This section records the density of states near the Fermi level and work function calculated for 12 films that contain lutetium. All values came from PBEsol calculations carried out in VASP.

| crystal | crystal structure | film | DOS within 0.2 eV of the Fermi level (states/eV per atom) | work function (eV) |
|---|---|---|---|---|
| LuYS2(001) | – | 11 Å, Lu at the surface | 0.528 | 2.531 |
| Lu2Al2SiGe(100) | Imm2 | 4.0 Å | 0.797 | 3.813 |
| LuScSb(101) | – | 7 Å, Lu at the surface | 1.655 | 3.231 |
| La2Lu3(0001) | – | 13 Å, La at the surface | 1.793 | 3.233 |
| LuZr(010) | Cm | 4.9 Å | 1.577 | 3.109 |
| LuScPCl(11-20) | R3m | 7.6 Å | 0.562 | 3.209 |
| Lu2Hf3B10(11-20) | – | 8 Å, Lu at the surface | 0.338 | 3.298 |
| LuPd3(111) | Cu3Au type | 4.6 Å | 0.651 | 4.435 |
| LuInCu2(110) | Heusler | 6.8 Å | 0.592 | 3.964 |
| Lu2ZrB6(11-20) | – | 10 Å, Zr at the surface | 0.428 | 3.870 |
| LuTiN2(110) | P4/mmm | 4.5 Å | 0.504 | 2.233 |
| Lu3Pb2Se5(110) | – | 10 Å, Pb at the surface | 0.472 | 3.240 |

The highest density of states near the Fermi level in the table was that of La2Lu3(0001) (1.793 states/eV per atom), and the lowest was that of Lu2Hf3B10(11-20) (0.338 states/eV per atom). The density of states near the Fermi level and the work function did not appear to be related in any clear way for these crystals.